For 7 crystals of space group Cmcm, we calculated the density and volume per atom with PBE, using VASP. The results are collected in the following table. The mean atomic mass is taken from the formula of each crystal rather than from the calculations.

\begin{tabular}{lrrr}
\hline
crystal & mean atomic mass (u) & density (g/cm³) & volume per atom (Å³) \\
\hline
Os & 190.23 & 20.48 & 15.42 \\
BeC & 10.51 & 2.65 & 6.59 \\
MgC & 18.16 & 2.92 & 10.32 \\
CaC & 26.04 & 2.63 & 16.41 \\
SnTe & 123.16 & 6.14 & 33.28 \\
AlO2 & 19.66 & 3.70 & 8.83 \\
Y & 88.91 & 4.37 & 33.82 \\
\hline
\end{tabular}

The volume per atom is largest for Y (33.82 Å³) and smallest for BeC (6.59 Å³). Crystals with a higher mean atomic mass mostly have a larger volume per atom as well. An exception: Os has a mean atomic mass of 190.23 u and Y one of 88.91 u, so the mean atomic mass of Os is higher. Even so, the volume per atom of Os (15.42 Å³) is smaller than that of Y (33.82 Å³).